**Density and volume per atom across a set of crystals of the CsCl type**

We calculated the density and volume per atom of 11 crystals of the CsCl type with PBE, using VASP. The results are shown in the table below. We should keep in mind that the mean atomic mass is not a calculated result. It is simply read off from the formula.

| crystal | mean atomic mass (u) | density (g/cm³) | volume per atom (Å³) |
|---|---|---|---|
| InRh | 108.86 | 10.7 | 17.0 |
| MnI | 90.92 | 6.2 | 24.2 |
| TiFe | 51.86 | 6.7 | 12.9 |
| GeBr | 76.27 | 5.4 | 23.6 |
| BeAs | 41.97 | 5.0 | 14.1 |
| CdAu | 154.69 | 13.2 | 19.5 |
| AuW | 190.41 | 18.7 | 16.9 |
| CsRe | 159.56 | 10.6 | 25.0 |
| PdCl | 70.94 | 6.9 | 17.1 |
| CoCl | 47.19 | 5.4 | 14.4 |
| GaO | 42.86 | 6.2 | 11.4 |

As a rule, crystals with a larger volume per atom also have a higher mean atomic mass, though the rule does not hold in every case. MnI does not follow this pattern. Its volume per atom of 24.2 Å³ is larger than the 16.9 Å³ of AuW, yet its mean atomic mass, 90.92 u, is lower than that of AuW (190.41 u).

Looking only at the volume per atom, we could hardly tell InRh (17.0 Å³) from AuW (16.9 Å³). Their mean atomic mass, however, is clearly different, with 108.86 u for InRh and 190.41 u for AuW. Of all the crystals in the table, CsRe has the largest volume per atom, at 25.0 Å³, and GaO has the smallest volume per atom, at 11.4 Å³.

As a rule, PBE gives slightly larger volumes than measurement does, which makes the densities slightly too low.